Band gaps of crystals with the cubic perovskite structure that contain oxygen

We calculated the band gaps of 11 crystals with the cubic perovskite structure that contain oxygen with HSEsol, using VASP 6.6.1, and the results are collected in the table. The structures used here were not relaxed with the same method. They had been relaxed earlier with r2SCAN. The column for mean atomic mass is determined by the formula alone, not by the calculations.

```
crystal  mean atomic mass (u)  band gap (eV)
ScAlO3                  23.99          2.832
CaTiO3                  27.19          3.318
LaAlO3                  42.78          4.793
SrZrO3                  45.37          4.790
SrRuO3                  47.34          0.000
CaHfO3                  53.31          5.178
CsNbO3                  54.76          2.237
PbTiO3                  60.61          2.684
PbZrO3                  69.28          3.403
SnPbO3                  74.78          3.048
HfPbO3                  86.74          3.449
```

We see no systematic link between the band gap and the mean atomic mass among these crystals. Of all the crystals listed, CaHfO3 has the largest band gap (5.178 eV) and SrRuO3 the smallest (0.000 eV).